For 7 sheets that contain arsenic, effective electron mass and minimum direct gap were calculated with PBE+D3(BJ) in VASP and are tabulated below.

| crystal | form | electron mass (mₑ) | minimum direct gap (eV) |
|---|---|---|---|
| SbAsI6 | 2 layers | 0.4 | 2.04 |
| AuAsP2Se7 | single layer | 0.2 | 0.79 |
| As2Te3 | 3 layers | 0.1 | 0.53 |
| BiAsTeSe2 | 2 layers | 0.1 | 0.58 |
| Si3As2O9 | single layer | 5.9 | 5.30 |
| Si2AsP | single layer | 0.3 | 1.72 |
| ZrAsBr | 2 layers | 1.4 | 1.08 |

Si3As2O9 shows the largest minimum direct gap here (5.30 eV), while As2Te3 shows the smallest (0.53 eV). Where the effective electron mass is larger, the minimum direct gap is usually larger too. This does not hold for ZrAsBr and SbAsI6. Although ZrAsBr has the larger effective electron mass (1.4 mₑ against 0.4 mₑ), its minimum direct gap of 1.08 eV is smaller than the 2.04 eV of SbAsI6.